### Crystals of four elements: mean nearest-neighbour distance, maximum atomic spin moment and formation energy

Calculations with PBE in VASP give the mean nearest-neighbour distance, maximum atomic spin moment and formation energy shown here. The set holds 9 crystals of four elements.

<table>
<tr><th>crystal</th><th>mean nearest-neighbour distance (Å)</th><th>max. spin moment of an atom (μB)</th><th>formation energy (eV/atom)</th></tr>
<tr><td>EuCd2SbAs (P3m1)</td><td>2.9033</td><td>6.601</td><td>-0.5558</td></tr>
<tr><td>EuZn2AsP (P3m1)</td><td>2.6037</td><td>6.564</td><td>-0.7058</td></tr>
<tr><td>Li3NbFe3O8 (R-3m)</td><td>2.0565</td><td>3.866</td><td>-1.7565</td></tr>
<tr><td>Ti3Cr3Al2C4 (P3m1)</td><td>2.1583</td><td>1.454</td><td>-0.4565</td></tr>
<tr><td>HfRuSn2O6 (Fm-3m)</td><td>2.1608</td><td>1.375</td><td>-1.6688</td></tr>
<tr><td>Ca3VBiO7 (I4mm)</td><td>2.0786</td><td>0.930</td><td>-2.1972</td></tr>
<tr><td>IrRu2MoO8 (Pmmm)</td><td>1.9689</td><td>0.902</td><td>-1.1921</td></tr>
<tr><td>MgZn4CuO6 (P3m1)</td><td>1.9903</td><td>0.304</td><td>-1.4590</td></tr>
<tr><td>HfTiFe2H2 (Amm2)</td><td>1.8712</td><td>0.278</td><td>-0.2082</td></tr>
</table>

Compare the two ends. EuCd2SbAs shows the largest mean nearest-neighbour distance, 2.9033 Å. HfTiFe2H2 shows the smallest mean nearest-neighbour distance, 1.8712 Å. There is a tendency here. Crystals with a larger mean nearest-neighbour distance mostly show a larger maximum atomic spin moment too. HfRuSn2O6 goes against this. Its mean nearest-neighbour distance is larger than that of Li3NbFe3O8, 2.1608 Å against 2.0565 Å. Yet its maximum atomic spin moment is smaller: 1.375 μB against 3.866 μB.